The table lists 10 crystals of space group I-42d that contain tellurium. For each crystal it gives the lattice parameter c, formation energy, density and mean nearest-neighbour distance. All values were calculated with PET-OMat-S+D3(BJ) in UPET 0.3.1.

| crystal | c (Å) | formation energy (eV/atom) | density (g/cm³) | mean nearest-neighbour distance (Å) |
|---|---|---|---|---|
| Zn2TeSe | 11.7299 | −0.5113 | 5.5 | 2.51 |
| AlCuTe2 | 11.8959 | −0.2533 | 5.4 | 2.57 |
| Cd2TeS | 12.3164 | −0.5039 | 5.4 | 2.62 |
| Mg2TeSe | 12.2882 | −1.0082 | 3.6 | 2.62 |
| AlAuTe2 | 12.1367 | −0.2001 | 6.7 | 2.66 |
| GaAuTe2 | 12.2826 | −0.1551 | 7.3 | 2.67 |
| Cd2TeSe | 12.6186 | −0.4466 | 5.7 | 2.70 |
| In2GeTe | 12.9283 | −0.0981 | 5.4 | 2.71 |
| LiInTe2 | 12.5955 | −0.5906 | 4.9 | 2.72 |
| Hg2TeSe | 12.7297 | −0.1178 | 7.8 | 2.72 |

In2GeTe has the largest lattice parameter c in the table, at 12.9283 Å. Zn2TeSe has the smallest, at 11.7299 Å. Crystals with a larger mean nearest-neighbour distance mostly have a larger lattice parameter c as well. This is a tendency, not a strict rule. An exception: GaAuTe2 has a mean nearest-neighbour distance of 2.67 Å, above the 2.62 Å of Cd2TeS. Its lattice parameter c, 12.2826 Å, is smaller than the 12.3164 Å of Cd2TeS. Only one element differs along Zn2TeSe 11.7299 Å, Cd2TeSe 12.6186 Å, Hg2TeSe 12.7297 Å. It moves down the periodic table within its group. The lattice parameter c goes up each time.